### Calculated density of states near the Fermi level and outward shift of the neighbours of point defects in crystals that contain tellurium

For 11 point defects in crystals that contain tellurium, the following table gives the density of states near the Fermi level and outward shift of the neighbours. All values were calculated with r2SCAN+D3(BJ), using VASP.

| crystal | crystal structure | defect | DOS within 0.4 eV of the Fermi level (states/eV per atom) | mean outward shift of neighbours (Å) |
|---|---|---|---|---|
| Mo2Te3Se | P2_1/m | Se vacancy, cell of 23 atoms | 0.4 | −0.03 |
| HfSiTe | P4/nmm | Hf vacancy, cell of 23 atoms | 0.3 | −0.02 |
| TaWTeS3 | P3m1 | W vacancy, cell of 23 atoms | 0.5 | −0.10 |
| HfTaTe4 | P-3m1 | Ta vacancy, cell of 23 atoms | 0.4 | −0.06 |
| NbW3Te8 | Pm | Te vacancy (site 3 of 8), cell of 23 atoms | 0.4 | −0.02 |
| W3MoTe4S4 | Pm | S vacancy (site 4 of 4), cell of 23 atoms | 0.3 | 0.13 |
| ZrHfTeSe3 | P3m1 | Se vacancy (site 3 of 3), cell of 23 atoms | 0.4 | 0.06 |
| SnTe2 | CdI2 type | Sn-on-Te antisite, cell of 27 atoms | 0.5 | −0.05 |
| HfTeSe | P3m1 | Se vacancy, cell of 26 atoms | 0.4 | 0.36 |
| TiTe2 | CdI2 type | Ti vacancy, cell of 26 atoms | 0.4 | −0.03 |
| Hf4TeSe7 | P3m1 | Se vacancy (site 7 of 7), cell of 35 atoms | 0.3 | 0.34 |

Of all the crystals listed, the Se vacancy in HfTeSe has the largest outward shift of the neighbours (0.36 Å) and the W vacancy in TaWTeS3 the smallest (−0.10 Å). On the whole, the density of states near the Fermi level is lower where the outward shift of the neighbours is larger, though the tendency is not without exceptions.

The tendency has exceptions. One is the Se vacancy in HfTeSe, which has a larger outward shift of the neighbours than the Hf vacancy in HfSiTe (0.36 Å against −0.02 Å) but a density of states near the Fermi level of 0.4 states/eV per atom, higher than the 0.3 states/eV per atom of the Hf vacancy in HfSiTe. If we separate the 4 crystals that contain selenium from the rest, we find a mean outward shift of the neighbours of 0.18 Å for them and of −0.02 Å for the others.